The net spin moments per atom of crystals that contain bromine

Below are calculated net spin moments per atom for 10 crystals that contain bromine. The calculations used PBE and ran in CP2K 2026.2. A separate method, rev-vdW-DF2, was used earlier to relax the crystal structures. The mean atomic mass is simply worked out from the chemical formula, not from the calculations.

```
crystal,structure,net moment per atom (μB),mean atomic mass (u)
Mn2PBr,P-6m2,1.51,55
Cr2SBr2O,Pmm2,1.00,52
CrGaS2Br2,Pmm2,0.50,58
RuAsBr,P-6m2,0.00,85
Cr2TeBr2O,Pmm2,1.08,68
CrSBr,Pmmn,1.00,55
MnWP2Br2,P-6m2,0.82,77
NiIBr,R3m,0.00,88
NbMnBr6,P-31m,0.50,78
Cr2SeBr2O,Pmm2,1.00,60
```

Crystals with a higher mean atomic mass mostly have a smaller net spin moment per atom. The rule is not strict, though. The tendency does not hold for Cr2TeBr2O and Cr2SBr2O. With 68 u against 52 u, Cr2TeBr2O has the higher mean atomic mass, but with 1.08 μB against 1.00 μB, its net spin moment per atom is larger.